Using GPAW 26.7.0 with PBEsol+D3, we computed the effective electron mass and minimum direct gap of 7 crystals of four elements. The results are listed in the table.

| crystal | structure | electron mass (mₑ) | minimum direct gap (eV) |
|---|---|---|---|
| LiS2ClO2 | Imm2 | 1.59 | 2.2 |
| CaSn2PbO6 | P4/mmm | 0.25 | 1.8 |
| SrCaSn2O6 | P4/mmm | 0.22 | 1.8 |
| Al2GaAs2P | P3m1 | 0.33 | 1.5 |
| LiSe2ClO2 | Imm2 | 1.17 | 1.0 |
| ZnBeSi2As4 | I-42m | 0.16 | 0.6 |
| AlIn2Sb2P | I-4m2 | 0.04 | 0.3 |

The largest minimum direct gap in the table was found for LiS2ClO2, at 2.2 eV, while the smallest minimum direct gap was that of AlIn2Sb2P, at 0.3 eV. When the crystals were compared, those with a larger minimum direct gap mostly also had a larger effective electron mass. This did not hold for SrCaSn2O6 and LiSe2ClO2. The minimum direct gap of SrCaSn2O6 was larger, 1.8 eV against 1.0 eV, yet its effective electron mass was smaller, 0.22 mₑ against 1.17 mₑ.